Here we summarize PBEsol calculations in Quantum ESPRESSO of the maximum gap near the Fermi level, substitution energy and distance to the site's neighbours for 12 silicon-doped crystals that contain nitrogen.

| crystal | crystal structure | defect | max. gap near the Fermi level (eV) | substitution energy (eV) | mean distance to neighbours (Å) |
|---|---|---|---|---|---|
| BN | – | Si-doped, sheet, cell of 32 atoms | 2.48 | 7.918 | 1.948 |
| Ca3BN3 | P4/mmm | Si-doped, cell of 28 atoms | 1.22 | 4.704 | 1.811 |
| AlN | rock salt | Si-doped, cell of 54 atoms | 3.87 | 4.082 | 2.009 |
| GaInN2 | P3m1 | Si-doped, cell of 36 atoms | 0.29 | 3.839 | 2.324 |
| AlB2N3 | I-4m2 | Si-doped, cell of 30 atoms | 3.01 | 2.062 | 1.751 |
| Ga3AlN4 | P-43m | Si-doped, cell of 32 atoms | 2.29 | 1.809 | 1.783 |
| ScAl2GaN4 | P3m1 | Si-doped, cell of 32 atoms | 2.33 | 1.661 | 1.799 |
| AlGaInN3 | P3m1 | Si-doped, cell of 24 atoms | 0.48 | 1.504 | 1.824 |
| Al5BN6 | R3 | Si-doped, cell of 48 atoms | 4.15 | 1.258 | 1.775 |
| NaPN2 | I-42d | Si-doped, cell of 32 atoms | 4.64 | 0.823 | 1.723 |
| ScGaInN3 | P3m1 | Si-doped, cell of 24 atoms | 1.13 | 0.180 | 2.028 |
| Sc2GaN3 | P-3m1 | Si-doped, cell of 24 atoms | 0.46 | -0.697 | 2.016 |

As a rule, the maximum gap near the Fermi level is smaller where the distance to the site's neighbours is larger, with some exceptions. Compare Si-doped AlN and Si-doped Ga3AlN4. The distance to the site's neighbours is larger for Si-doped AlN (2.009 Å against 1.783 Å), but the maximum gap near the Fermi level of Si-doped AlN is larger (3.87 eV against 2.29 eV), contrary to the trend. With almost equal distance to the site's neighbours (1.799 Å for Si-doped ScAl2GaN4, 1.775 Å for Si-doped Al5BN6), these two still differ clearly in maximum gap near the Fermi level: 2.33 eV against 4.15 eV. The distance to the site's neighbours is largest for Si-doped GaInN2, with 2.324 Å, and smallest for Si-doped NaPN2, with 1.723 Å. The mean distance to the site's neighbours is 2.059 Å for the 3 crystals that contain indium and 1.846 Å for all others. These are neutral defects, and the energies assume that atoms are exchanged with the pure elements.